## Surface energy and mean nearest-neighbour distance of films with (10-10) faces

For 13 films with (10-10) faces, the surface energy and mean nearest-neighbour distance were calculated with SevenNet-0 using SevenNet 0.13.0. The results are collected in the following table.

| crystal | crystal structure | film | surface energy (J/m²) | mean nearest-neighbour distance (Å) |
|---|---|---|---|---|
| InCuO2(10-10) | R-3m | 5.8 Å | 1.05 | 1.8851 |
| Ti2InN3(10-10) | P-3m1 | 5.3 Å | 1.29 | 1.8959 |
| V2Tl4O7(10-10) | P-3m1 | 5.3 Å | 0.18 | 1.9874 |
| HfTa2O6(10-10) | P-3m1 | 6.3 Å | 0.65 | 1.9989 |
| Ti3CN2(10-10) | P-3m1 | 10.5 Å | 2.74 | 2.0261 |
| TiMoC2(10-10) | R-3m | 3.5 Å | 2.35 | 2.0435 |
| Zr2CN(10-10) | R-3m | 5.6 Å | 2.77 | 2.1218 |
| NbN(10-10) | NiAs type | 7.7 Å | 1.18 | 2.1765 |
| Ca2PbF6(10-10) | P-3m1 | 7.0 Å | 0.55 | 2.2594 |
| Fe2Si(10-10) | P-3m1 | 13.6 Å | 1.74 | 2.3418 |
| CoNi(10-10) | R-3m | 4.2 Å | 2.25 | 2.3847 |
| TiReSi(10-10) | P-62m | 19.7 Å | 1.94 | 2.5163 |
| PtBi(10-10) | NiAs type | 3.8 Å | 0.52 | 2.8173 |

Comparing the columns for mean nearest-neighbour distance and surface energy reveals no consistent trend. A similar mean nearest-neighbour distance does not imply a similar surface energy. For HfTa2O6(10-10) and Ti3CN2(10-10), the mean nearest-neighbour distance is 1.9989 Å and 2.0261 Å, respectively, while the surface energy is 0.65 J/m² and 2.74 J/m². Of all crystals listed, PtBi(10-10) shows the largest mean nearest-neighbour distance (2.8173 Å). At the other end of the range stands InCuO2(10-10), with 1.8851 Å.